Computed lattice parameter a, elastic constant C11 and formation energy of crystals with the half-Heusler structure

Let's start with the table. It holds the lattice parameter a, elastic constant C11 and formation energy of 15 crystals with the half-Heusler structure, all computed with PET-OMAD-S in UPET.

| crystal | a (Å) | C11 (GPa) | formation energy (eV/atom) |
|---|---|---|---|
| GaAgC | 5.46 | 179.53 | 1.085 |
| AlCuIr | 5.63 | 184.59 | 0.033 |
| LiZnP | 5.67 | 130.58 | -0.557 |
| LiCdP | 6.04 | 101.83 | -0.472 |
| LiHgP | 6.06 | 92.57 | -0.328 |
| ZrIrSb | 6.30 | 238.60 | -0.943 |
| YPtAs | 6.34 | 157.01 | -1.126 |
| MgCdGe | 6.38 | 81.89 | -0.119 |
| HfInAu | 6.39 | 184.58 | -0.428 |
| MgAuSn | 6.41 | 104.74 | -0.472 |
| MgAgSn | 6.44 | 76.82 | -0.196 |
| LuHgSn | 6.78 | 69.40 | -0.383 |
| YGaPb | 6.86 | 53.53 | -0.260 |
| NaSrP | 6.99 | 54.02 | -0.791 |
| NaSrSb | 7.56 | 38.25 | -0.784 |

The elastic constant C11 is highest for ZrIrSb (238.60 GPa) and lowest for NaSrSb (38.25 GPa). As a rough pattern, crystals with a larger lattice parameter a tend to have a lower elastic constant C11, though not every pair follows it. One pair that breaks the pattern is HfInAu and LiCdP. The lattice parameter a of HfInAu is 6.39 Å and that of LiCdP is 6.04 Å, yet the elastic constant C11 of HfInAu, 184.58 GPa, is higher than the 101.83 GPa of LiCdP. ZrIrSb and GaAgC break the pattern too. ZrIrSb has the larger lattice parameter a of the two (6.30 Å against 5.46 Å), but its elastic constant C11 of 238.60 GPa is higher than the 179.53 GPa of GaAgC. Here is a nice series: LiZnP 130.58 GPa, LiCdP 101.83 GPa, LiHgP 92.57 GPa. One element moves down its group, and the elastic constant C11 shrinks with each step.